Here we have 8 point defects in crystals that contain nitrogen, and for each one the table lists the defect formation energy and gap between filled and empty levels, all calculated with PBE+D3(BJ) in GPAW.

```
crystal    crystal structure                                                                       defect  defect formation energy (eV)  gap between filled and empty levels (eV)
HfNCl                   Pmmn                                                 Cl vacancy, cell of 23 atoms                          4.54                                      0.25
Zn2NCl                  P3m1    Cl interstitial, +2% biaxial strain in the (0001) plane, cell of 37 atoms                          0.49                                      0.15
AlBPN                  P-6m2  B-on-P antisite, +1.5% biaxial strain in the (0001) plane, cell of 48 atoms                          2.32                                      0.12
Ti2BrN2Cl                R3m                                           N-on-Cl antisite, cell of 24 atoms                          5.39                                      0.11
ZrNCl                   R-3m                                                 Cl vacancy, cell of 23 atoms                          3.77                                      0.00
TiBrN                   Pmmn                                                 Ti vacancy, cell of 23 atoms                         10.75                                      0.00
TiIN                    Pmmn                                                  N vacancy, cell of 23 atoms                          2.27                                      0.00
Hf2BrN2Cl                R3m                                                 Br vacancy, cell of 23 atoms                          3.64                                      0.00
```

Here the defect formation energy doesn't say much about the gap between filled and empty levels, and the two don't line up in any clear way. Here we treat the defects as neutral, and the energies assume atoms are exchanged with the pure elements.